Here we compare 10 point defects in crystals that contain titanium by their gap between filled and empty levels and maximum shift of a host atom. Every value comes from a PBEsol calculation in Quantum ESPRESSO.

| crystal | crystal structure | defect | gap between filled and empty levels (eV) | max. shift of a host atom (Å) |
|---|---|---|---|---|
| TiSn3S8 | R-3m | S vacancy (next to 3 Sn), cell of 23 atoms | 0.111 | 0.53 |
| TiGeO4 | Cmmm | Ge vacancy, cell of 23 atoms | 0.131 | 0.49 |
| ZrTiMn2O6 | R3 | Zr vacancy, cell of 39 atoms | 0.000 | 0.37 |
| BaSrTi2O6 | R3m | Ti vacancy (site 1 of 2), cell of 29 atoms | 0.000 | 0.33 |
| BaTiSi3O9 | P-6c2 | H interstitial, cell of 29 atoms | 0.042 | 0.31 |
| PbTiO3 | P4mm | H interstitial, cell of 31 atoms | 0.000 | 0.22 |
| Zr2HfTiO8 | Cmmm | Ti-on-Zr antisite, cell of 24 atoms | 2.561 | 0.16 |
| ZrTi2GeO8 | Pm | Ge-on-Ti antisite (site 2 of 2), cell of 24 atoms | 3.216 | 0.15 |
| TiInF4 | P-43m | In vacancy, cell of 23 atoms | 0.000 | 0.10 |
| TiCoAs | half-Heusler | As vacancy, cell of 23 atoms | 0.000 | 0.04 |

In these crystals, the gap between filled and empty levels does not follow the maximum shift of a host atom in any clear way. On average, the gap between filled and empty levels comes to 1.926 eV for the 3 crystals that contain zirconium and to 0.041 eV for the rest.